Minimum direct gap and formation energy of selected crystals of two elements

The table lists the minimum direct gap and formation energy of 8 crystals of two elements, calculated with PBE in GPAW.

```
crystal  structure  minimum direct gap (eV)  formation energy (eV/atom)
SiO2           R32                      5.6                      -2.671
SnO2        Pna2_1                      2.3                      -1.316
Hf3N4        I-43d                      1.9                      -1.386
Li2S3       Cmc2_1                      1.9                      -0.706
WO3         P2_1/c                      1.0                      -2.162
Li3Bi     P6_3/mmc                      0.9                      -0.542
HfS2      P4_2/nmc                      0.8                      -1.313
Si11Ge          C2                      0.7                       0.006
```

The highest formation energy belongs to Si11Ge (0.006 eV/atom) and the lowest to SiO2 (-2.671 eV/atom). There is a general tendency for the minimum direct gap to decrease as the formation energy increases. SnO2 and WO3 go against this: SnO2 has the higher formation energy (-1.316 eV/atom against -2.162 eV/atom), yet its minimum direct gap is larger (2.3 eV against 1.0 eV). Crystals that contain oxygen (3 of them) have an average formation energy of -2.050 eV/atom, and the others one of -0.788 eV/atom.